Table of electron affinity and band gap for films that contain oxygen

For 8 films that contain oxygen, the electron affinity and band gap were calculated with vdW-DF2, using SIESTA, and are collected in the table below. The structures used here come from an earlier relaxation with PBE.

| crystal | crystal structure | film | electron affinity (eV) | band gap (eV) |
|---|---|---|---|---|
| KCaCO3F(11-20) | P-6m2 | 12.9 Å | 2.04 | 3.88 |
| SiGeO4(110) | C222_1 | 10.2 Å | 4.90 | 3.73 |
| BaSeO4(100) | Pnma | 13.7 Å | 2.43 | 3.33 |
| LiNbO3(10-11) | R-3 | 4.3 Å | 4.27 | 3.08 |
| MgTi2O5(001) | Cmcm | 15.2 Å | 4.14 | 2.09 |
| TiGeO4(010) | Cmmm | 13.0 Å | 6.75 | 1.28 |
| GeSnO4(010) | Cmmm | 10.0 Å | 6.73 | 0.65 |
| TiVO4(010) | Cmmm | 6.6 Å | 5.49 | 0.17 |

- The band gap mostly runs against the electron affinity: crystals with a larger electron affinity generally show a smaller band gap.
- Compare SiGeO4(110) with MgTi2O5(001): the electron affinity is larger for SiGeO4(110) (4.90 eV) than for MgTi2O5(001) (4.14 eV), while the band gap of SiGeO4(110) (3.73 eV) is larger than that of MgTi2O5(001) (2.09 eV). This is an exception to the tendency.
- The tendency is broken once more by TiGeO4(010) and TiVO4(010). For TiGeO4(010) we find an electron affinity of 6.75 eV, and for TiVO4(010) one of 5.49 eV, so TiGeO4(010) has the larger electron affinity. Its band gap, however, is 1.28 eV and therefore larger than the 0.17 eV found for TiVO4(010).
- The 3 crystals that contain titanium have a mean band gap of 1.18 eV. For the others, the mean is 2.93 eV.